Here we look at 12 crystals that contain oxygen. The table shows their band gaps. We calculated these values with HSEsol, using VASP 6.6.1. Before these calculations, the structures were relaxed. The method used for that step was r2SCAN. One column is different from the others. The mean atomic mass comes from the formula, not from the calculations.

```
crystal,structure,mean atomic mass (u),band gap (eV)
Na2TaO3,C2/m,46,1.7
TaAlO4,I4_1md,45,4.1
MoSO6,P4/mbm,28,0.8
HgO,CsCl type,108,0.0
HfIn4Si2GeO14,Cm,45,4.1
MgHgO2,Pmmn,64,0.6
BiBrO,Pnma,102,3.6
ZrHf2SiO8,Cmmm,50,4.2
TaVO5,P2_1/m,45,2.9
SiCO4,Imm2,17,7.3
Ca2RuO4,Cmce,35,0.0
ScNbPb2O6,Pmm2,65,3.4
```

Some crystals contain silicon. There are 3 of them. On average, their band gap is 5.2 eV. For the others, the average is 1.9 eV. The band gap and the mean atomic mass do not follow each other in any clear way. Knowing one does not tell you the other in this table.